Table of maximum zone-centre phonon frequency without LO shift and mean nearest-neighbour distance for crystals that contain scandium

This page collects the maximum zone-centre phonon frequency without LO shift and mean nearest-neighbour distance of 9 crystals that contain scandium, as calculated with PET-OMat-S+D3(BJ) in UPET 0.3.1.

```
crystal,"max. phonon at Γ, no LO shift (cm⁻¹)",mean nearest-neighbour distance (Å)
CuScO2 (P6_3/mmc),737.2,1.90
Y2Sc2InN5 (R3m),602.9,2.32
YSc2N3 (P-3m1),623.1,2.29
YScInN3 (P3m1),592.6,2.31
YSc2Al3N6 (Cm),751.0,2.08
ScB5N6 (P-62m),1576.0,1.51
YSc5N6 (P4/mmm),636.3,2.22
Sc2Se3 (R-3m),294.1,2.64
LuScCl6 (R3),308.2,2.51
```

A higher maximum zone-centre phonon frequency without LO shift tends to go with a smaller mean nearest-neighbour distance, although not in every case. One exception is Y2Sc2InN5 against YScInN3: Y2Sc2InN5 has the higher maximum zone-centre phonon frequency without LO shift (602.9 cm⁻¹ against 592.6 cm⁻¹), yet its mean nearest-neighbour distance is larger, at 2.32 Å compared with 2.31 Å. The mean nearest-neighbour distance ranges from 1.51 Å for ScB5N6 up to 2.64 Å for Sc2Se3.

It should be kept in mind that this sort of calculation does not establish whether the crystals can be made, and some are purely hypothetical.